This table holds calculated band gaps for 16 crystals of space group Cm. The method was rev-vdW-DF2, and the program was CP2K. Structures come from an earlier relaxation with PBE. The mean atomic mass was not computed in these runs. It is set by the composition.

```
crystal       mean atomic mass (u)  band gap (eV)
Sn5Sb                        119.2           0.00
W2MoSi3Ge3                    85.1           0.00
NbVRu2N4                      50.3           0.00
Ga3As2P                       65.0           0.40
Sc2AlBN4                      23.0           2.20
Y2ScInN4                      49.2           0.98
Zn3CdHgPbSe6                  99.2           0.93
Y2ScAlN4                      38.2           0.61
AlGa2BN4                      29.2           2.64
Zn3Hg2PbSe6                  106.5           0.95
ZrHf2Ti2N5                    61.4           0.00
Y2AlBN4                       34.0           1.76
Zn3Cd2PbSe6                   91.8           1.11
Al2SiGeO7                     24.2           3.39
In6PN5                        65.8           0.00
YAl4GaN6                      29.2           2.79
```

A larger band gap usually goes with a lower mean atomic mass in this table. Compare Zn3Hg2PbSe6 and NbVRu2N4. Zn3Hg2PbSe6 has the larger band gap, 0.95 eV against 0.00 eV. Its mean atomic mass, 106.5 u, is still higher than the 50.3 u of NbVRu2N4. Zn3CdHgPbSe6 and ZrHf2Ti2N5 are another exception. Zn3CdHgPbSe6 has the larger band gap, 0.93 eV against 0.00 eV. Yet its mean atomic mass is higher, 99.2 u against 61.4 u. Group 1: the 6 crystals that contain aluminium, mean band gap 2.23 eV. Group 2: all others, mean band gap 0.44 eV.